# Films that contain gallium and their computed band gap and ionisation energy

Calculations with AM05 in SIESTA supply the band gap and ionisation energy of 16 films that contain gallium, and the table collects the results. It should be kept in mind that the geometries come from a prior relaxation with PBE.

<table>
<tr><th>crystal</th><th>crystal structure</th><th>film</th><th>band gap (eV)</th><th>ionisation energy (eV)</th></tr>
<tr><td>GaInSb2(11-20)</td><td>R3m</td><td>9.1 Å</td><td>0.7</td><td>4.45</td></tr>
<tr><td>Al2Ga3Sb5(11-20)</td><td>R3m</td><td>8.8 Å</td><td>0.8</td><td>4.53</td></tr>
<tr><td>GaInAsP(010)</td><td>Pmc2_1</td><td>14.3 Å</td><td>0.8</td><td>4.74</td></tr>
<tr><td>Ga3SbAs2(11-20)</td><td>P3m1</td><td>6.3 Å</td><td>0.3</td><td>4.79</td></tr>
<tr><td>Ga3B2SbAs4(11-20)</td><td>R3m</td><td>7.7 Å</td><td>0.9</td><td>4.83</td></tr>
<tr><td>AlGa4As5(010)</td><td>Cm</td><td>8.2 Å</td><td>1.2</td><td>4.94</td></tr>
<tr><td>Ga2InSbAs2(11-20)</td><td>P3m1</td><td>4.3 Å</td><td>1.5</td><td>5.01</td></tr>
<tr><td>Ga5SbAs4(11-20)</td><td>R3m</td><td>4.1 Å</td><td>1.5</td><td>5.03</td></tr>
<tr><td>AlGaIn2N4(010)</td><td>Cm</td><td>5.0 Å</td><td>0.6</td><td>5.06</td></tr>
<tr><td>Al5GaAs6(10-10)</td><td>P31m</td><td>18.2 Å</td><td>1.3</td><td>5.10</td></tr>
<tr><td>Al2GaAs2P(010)</td><td>Imm2</td><td>12.0 Å</td><td>1.1</td><td>5.14</td></tr>
<tr><td>GaInP2(11-20)</td><td>P3m1</td><td>8.1 Å</td><td>1.7</td><td>5.25</td></tr>
<tr><td>Al2GaInN4(11-20)</td><td>P3m1</td><td>8.1 Å</td><td>1.3</td><td>5.30</td></tr>
<tr><td>GaAl3N4(010)</td><td>Cm</td><td>7.9 Å</td><td>2.5</td><td>5.61</td></tr>
<tr><td>Al2GaP3(11-20)</td><td>P3m1</td><td>3.9 Å</td><td>2.1</td><td>5.69</td></tr>
<tr><td>GaAgSe2(110)</td><td>I-42d</td><td>6.4 Å</td><td>1.6</td><td>5.72</td></tr>
</table>

Of all the crystals in the table, GaAl3N4(010) has the largest band gap, at 2.5 eV, whereas Ga3SbAs2(11-20) has the smallest band gap, at 0.3 eV. Crystals with a higher ionisation energy tend to have a larger band gap as well, although this is a tendency rather than a strict rule. AlGaIn2N4(010) and Ga3B2SbAs4(11-20) run against this tendency. AlGaIn2N4(010) has the higher ionisation energy (5.06 eV against 4.83 eV), while its band gap of 0.6 eV is smaller than the 0.9 eV of Ga3B2SbAs4(11-20). A close similarity in ionisation energy does not guarantee one in band gap. Ga5SbAs4(11-20) (5.03 eV) and AlGaIn2N4(010) (5.06 eV) are a case in point, with a band gap of 1.5 eV and 0.6 eV.